What this table holds is the defect formation energy and maximum shift of a host atom of 12 copper interstitials. None of it is measured: every value comes from r2SCAN calculations run in VASP.

\begin{tabular}{lrrrr}
\hline
crystal & crystal structure & defect & defect formation energy (eV) & max. shift of a host atom (Å) \\
\hline
SnC & P6\_3mc & Cu interstitial, cell of 33 atoms & 3.892 & 0.095 \\
ZnS & wurtzite & Cu interstitial, cell of 37 atoms & 3.134 & 0.096 \\
CdO & rock salt & Cu interstitial, cell of 33 atoms & 3.007 & 0.372 \\
Si4GeC3 & Pmm2 & Cu interstitial, cell of 33 atoms & 3.001 & 0.569 \\
HfTiO4 & Pmc2\_1 & Cu interstitial, cell of 25 atoms & 2.268 & 0.351 \\
RbH & rock salt & Cu interstitial, cell of 33 atoms & 2.067 & 0.898 \\
Cd5Te4S & R3m & Cu interstitial, cell of 31 atoms & 1.717 & 0.204 \\
WO3 & P-42\_1m & Cu interstitial, cell of 33 atoms & 1.442 & 0.193 \\
Mg2Ge & antifluorite & Cu interstitial, cell of 25 atoms & 1.168 & 0.017 \\
ScAs & rock salt & Cu interstitial, cell of 33 atoms & 0.891 & 0.214 \\
TiC & zinc blende & Cu interstitial, cell of 55 atoms & -0.340 & 0.129 \\
CsRbPdCl6 & F-43m & Cu interstitial, cell of 37 atoms & -0.642 & 0.503 \\
\hline
\end{tabular}

The Cu interstitial in SnC comes out with the highest defect formation energy in the table, 3.892 eV, while the Cu interstitial in CsRbPdCl6 has the lowest, -0.642 eV. Knowing the defect formation energy of a crystal here doesn't tell you much about its maximum shift of a host atom, since the two aren't related in any obvious way.